**Substitution energy and distance to the site's neighbours of point defects in crystals that contain silicon: calculated values**

For 12 point defects in crystals that contain silicon, the substitution energy and distance to the site's neighbours were calculated with PET-MAD-S 1.6 using UPET, and the values are given below.

| crystal | crystal structure | defect | substitution energy (eV) | mean distance to neighbours (Å) |
|---|---|---|---|---|
| Y5Si3 | P6_3/mcm | As-doped, cell of 32 atoms | -1.4 | 3.230 |
| WSiGe | Amm2 | Bi-doped, cell of 24 atoms | 3.0 | 2.819 |
| SiSn2 | Imma | As-doped, cell of 30 atoms | -0.1 | 2.703 |
| SiGe | Pmma | Bi-doped, cell of 32 atoms | 1.4 | 2.656 |
| TiTaSi4 | Amm2 | W-doped, cell of 30 atoms | 1.8 | 2.642 |
| MoSi2 | P6_222 | Nb-doped, cell of 27 atoms | -0.1 | 2.632 |
| SiGe3 | R3m | Sb-doped, cell of 64 atoms | 0.7 | 2.623 |
| SiGeSn2 | P3m1 | Ga-doped, cell of 32 atoms | -0.3 | 2.571 |
| NiPt3Si4 | Pm | Ge-doped, cell of 32 atoms | 0.5 | 2.522 |
| YSi2 | P6/mmm | Ga-doped, cell of 24 atoms | -0.3 | 2.387 |
| NiSi2 | fluorite | As-doped, cell of 24 atoms | 1.2 | 2.376 |
| Si2GeSnC2 | P3m1 | B-doped, cell of 24 atoms | -0.9 | 2.140 |

For As-doped Y5Si3 a distance to the site's neighbours of 3.230 Å was obtained, the largest in the set, and for B-doped Si2GeSnC2 one of 2.140 Å, the smallest. In this set, the distance to the site's neighbours and the substitution energy appear to be unrelated. Only neutral defects are treated, and the energies are stated for exchange of atoms with the pure elements.